Mean nearest-neighbour distance, formation energy and density for a set of crystals of space group Amm2

Calculations with VASP at the PBE level have now been completed for 13 crystals of space group Amm2, and the table gives their mean nearest-neighbour distance, formation energy and density.

```
crystal,mean nearest-neighbour distance (Å),formation energy (eV/atom),density (g/cm³)
TaNbV2O10,1.780,-2.48,3.990
KMgZn3AsO3,2.115,-1.12,4.069
MgGeO2,2.088,-1.72,4.117
KScZr2O6,2.100,-3.06,4.172
ZrNbGe2O6,1.946,-2.07,5.000
Ga4Sb3N,2.337,0.08,5.496
CdCuSn2O4,2.102,-0.88,6.185
RuWO5,1.895,-1.58,6.564
MnFe3Ni2B6,1.969,-0.36,6.904
La2CdPb,3.233,-0.45,7.432
Ba3Mg2Ta3Sb10,2.965,-0.09,7.498
Ni2Cu3AgSn2,2.642,-0.01,9.153
NiPd3Pt2Si3,2.418,-0.69,11.145
```

Ranked by formation energy, Ga4Sb3N stands at the top with 0.08 eV/atom and KScZr2O6 at the bottom with -3.06 eV/atom. Crystals with a higher formation energy mostly have a larger mean nearest-neighbour distance as well, though not in every case. The trend does not hold for Ga4Sb3N and La2CdPb. Although Ga4Sb3N has the higher formation energy (0.08 eV/atom against -0.45 eV/atom), its mean nearest-neighbour distance is smaller: 2.337 Å against 3.233 Å.